# Volume per atom and elastic constant C11 computed for crystals that contain zirconium

The volume per atom and elastic constant C11 given here for 10 crystals that contain zirconium are results of PET-OMat-S calculations carried out with UPET.

```
crystal	structure	volume per atom (Å³)	C11 (GPa)
ZrTi2CN2	P3m1	10.72	448
Zr2NbC	P6_3/mmc	17.39	191
LaZrTaO6	P312	14.66	256
Zr2Ti2CN3	R3m	11.10	431
ZrO2	P4_2/mnm	13.08	231
Cs2ZrZn3F12	R-3m	17.91	71
Zr2AgPt	P4/mmm	19.58	136
ZrSn3S8	R-3m	24.35	74
NaLiZr4O8	F-43m	13.82	133
Zr5SnN8	F-43m	13.76	265
```

ZrSn3S8 has the largest volume per atom of the table, 24.35 Å³, and ZrTi2CN2 the smallest, 10.72 Å³. A tendency is seen for the volume per atom to be smaller in crystals whose elastic constant C11 is higher. An exception is Zr2NbC: its elastic constant C11 is higher than that of NaLiZr4O8 (191 GPa against 133 GPa), yet its volume per atom is larger (17.39 Å³ against 13.82 Å³). The 3 crystals that contain nitrogen have a mean volume per atom of 11.86 Å³, the others one of 17.26 Å³.

The calculations do not indicate whether each crystal can be made, and some of those listed exist only on paper.